Crystals of space group I4mm that contain germanium: lattice parameters a

The unnamed code was used with PBE to calculate lattice parameters a. The calculations cover 10 crystals of space group I4mm that contain germanium. The table below gives the results. Mean atomic masses are taken from the chemical formulas. They are not outputs of the calculations.

| crystal | a (Å) | mean atomic mass (u) |
|---|---|---|
| Ni3IrSi2Ge2 | 4.6316 | 71.22 |
| WSiGe | 3.2865 | 94.85 |
| Ta3MoSi4Ge4 | 4.7093 | 86.80 |
| GeSn4Te4Se | 4.4416 | 113.68 |
| LaIrGe3 | 4.4738 | 109.80 |
| Ge4SnTe2S3 | 3.9844 | 76.06 |
| TaMo3Si4Ge4 | 4.6567 | 72.64 |
| MoSiGe | 3.2768 | 65.55 |
| TaSiGe | 3.3427 | 93.89 |
| LaNi2GeSn | 4.3415 | 89.53 |

The lattice parameter a ranges from 3.2768 Å for MoSiGe to 4.7093 Å for Ta3MoSi4Ge4. Knowing the mean atomic mass of a crystal in this table says little about its lattice parameter a.